### Crystals that contain hafnium, band gaps

I ran rSCAN calculations in GPAW 26.7.0 on 12 crystals that contain hafnium to get their band gaps. The table gives the results. The crystal structures were relaxed beforehand with PBEsol, not with the method used here. Mean atomic masses follow from the formulas and are given here only for comparison.

| crystal | structure | mean atomic mass (u) | band gap (eV) |
|---|---|---|---|
| ZrHf2O6 | P-3m1 | 60 | 4.073 |
| HfTiO4 | Cmmm | 48 | 2.528 |
| HfSiO4 | Cmmm | 45 | 2.490 |
| Hf3GeO8 | Pmmm | 61 | 2.161 |
| HfSi4C5 | P3m1 | 35 | 1.420 |
| ZrHf2TiS8 | I-42m | 63 | 0.886 |
| Li2HfNiS4 | P2/m | 47 | 0.222 |
| HfAu2 | I4/mmm | 191 | 0.000 |
| HfZnCdPd | Pmmm | 116 | 0.000 |
| HfAgGe | I4/mmm | 120 | 0.000 |
| HfFeSe | half-Heusler | 104 | 0.000 |
| ZrHfSi2 | Pm | 81 | 0.000 |

The 4 crystals that contain oxygen have a mean band gap of 2.813 eV, the others one of 0.316 eV. There is a tendency for the mean atomic mass to be lower in crystals whose band gap is larger, but it does not hold for every pair. An exception I find is ZrHf2O6, whose band gap (4.073 eV) is larger than that of HfSi4C5 (1.420 eV) while its mean atomic mass (60 u) is higher than that of HfSi4C5 (35 u).